# Films with (110) faces and their calculated work function, maximum atomic spin moment and density of states near the Fermi level

The table below gives the work function, maximum atomic spin moment and density of states near the Fermi level of 16 films with (110) faces. I calculated all values with r2SCAN in the unnamed code. The structures used here had previously been relaxed with PBEsol.

| crystal | crystal structure | film | work function (eV) | max. spin moment of an atom (μB) | DOS within 0.2 eV of the Fermi level (states/eV per atom) |
|---|---|---|---|---|---|
| CoCuPt2(110) | Pmmm | 6.5 Å | 5.106 | 2.258 | 0.645 |
| NdB6(110) | Pm-3m | 5.8 Å | 5.092 | 3.298 | 0.394 |
| FeCo2Pt(110) | Pmmm | 4.2 Å | 5.002 | 3.107 | 0.795 |
| MnCo2Ni2CuPt2(110) | – | 8 Å, Cu at the surface | 4.915 | 3.603 | 0.723 |
| NiPd(110) | – | 8 Å, Ni at the surface | 4.863 | 1.058 | 1.198 |
| Fe5Co4Ni(110) | P4/mmm | 4.0 Å | 4.788 | 3.114 | 0.646 |
| MnCoNiPt(110) | – | 8 Å, Mn at the surface | 4.760 | 3.893 | 0.660 |
| FeCo2Ni3(110) | P4mm | 5.2 Å | 4.649 | 3.129 | 0.878 |
| FeNi(110) | P4/mmm | 3.5 Å | 4.600 | 3.110 | 0.896 |
| Fe2CoNi2(110) | I4/mmm | 7.0 Å | 4.592 | 3.122 | 0.952 |
| Fe3Sn(110) | Fm-3m | 8.4 Å | 4.585 | 2.877 | 0.795 |
| MnNi2Sn(110) | Heusler | 4.2 Å | 4.410 | 3.892 | 0.696 |
| FeCoB(110) | Fmmm | 7.1 Å | 4.257 | 2.838 | 0.592 |
| CoCu2(110) | C2/m | 9.4 Å | 4.191 | 2.044 | 0.544 |
| Mn2IrGe(110) | F-43m | 4.1 Å | 4.186 | 4.032 | 0.655 |
| ZrTi3CrN5(110) | I4mm | 6.4 Å | 2.732 | 2.551 | 0.327 |

I find no clear connection between the density of states near the Fermi level and the work function of these crystals.